For 14 crystals that contain oxygen, the table shows effective hole mass and band gap. These are results of PBEsol calculations run in SIESTA. The structures had been relaxed beforehand with PBE.

| crystal | structure | hole mass (mₑ) | band gap (eV) |
|---|---|---|---|
| TaAlSn2O6 | P4/mmm | 0.348 | 1.09 |
| Mg5ZnO6 | P31m | 1.007 | 2.79 |
| Zn2Ga2CdO6 | R3m | 1.057 | 0.42 |
| CaPt3PbO8 | R3m | 1.430 | 0.31 |
| TaSbO4 | Cmmm | 1.477 | 0.94 |
| Hf3TiO8 | I-42m | 1.579 | 3.33 |
| La2YNbO7 | Ama2 | 1.706 | 2.91 |
| ScAl2InO6 | R3 | 1.706 | 3.32 |
| Al3GaO6 | R3 | 1.797 | 4.42 |
| Mg4CdO5 | Immm | 1.803 | 2.13 |
| V2Zn2O7 | C2/m | 1.819 | 2.31 |
| Hf2Si4SnPbO16 | Imm2 | 1.904 | 1.09 |
| YNbO4 | P2_1 | 1.944 | 2.78 |
| TiO2 | rutile | 2.963 | 1.76 |

There is no clear relation between the effective hole mass and the band gap in this table.